I ran 8 crystals that contain sulfur through UPET at the PET-OMat-S level. The table gives their longitudinal speed of sound, transverse speed of sound and Poisson's ratio.

```json
[
  {"crystal": "Rb4MoS4 (P-43m)", "longitudinal speed of sound (km/s)": 2.7, "transverse speed of sound (km/s)": 1.55, "Poisson's ratio": 0.264},
  {"crystal": "Cd2HgSeS2 (P3m1)", "longitudinal speed of sound (km/s)": 3.5, "transverse speed of sound (km/s)": 1.71, "Poisson's ratio": 0.347},
  {"crystal": "MnPtS2 (C2/m)", "longitudinal speed of sound (km/s)": 3.8, "transverse speed of sound (km/s)": 1.67, "Poisson's ratio": 0.379},
  {"crystal": "Zn4Te2SeS (C2)", "longitudinal speed of sound (km/s)": 4.0, "transverse speed of sound (km/s)": 2.20, "Poisson's ratio": 0.290},
  {"crystal": "CdCu2SiS4 (Ama2)", "longitudinal speed of sound (km/s)": 4.2, "transverse speed of sound (km/s)": 1.91, "Poisson's ratio": 0.372},
  {"crystal": "Cu6BiPS8 (F-43m)", "longitudinal speed of sound (km/s)": 4.4, "transverse speed of sound (km/s)": 1.97, "Poisson's ratio": 0.372},
  {"crystal": "NaNbCrS4 (P2/m)", "longitudinal speed of sound (km/s)": 4.6, "transverse speed of sound (km/s)": 2.62, "Poisson's ratio": 0.265},
  {"crystal": "Mn4GeS8 (F-43m)", "longitudinal speed of sound (km/s)": 6.0, "transverse speed of sound (km/s)": 2.95, "Poisson's ratio": 0.344}
]
```

Of all these crystals, MnPtS2 has the highest Poisson's ratio and Rb4MoS4 the lowest. The values are 0.379 and 0.264. I looked for a relation between Poisson's ratio and transverse speed of sound. In this table there isn't a clear one.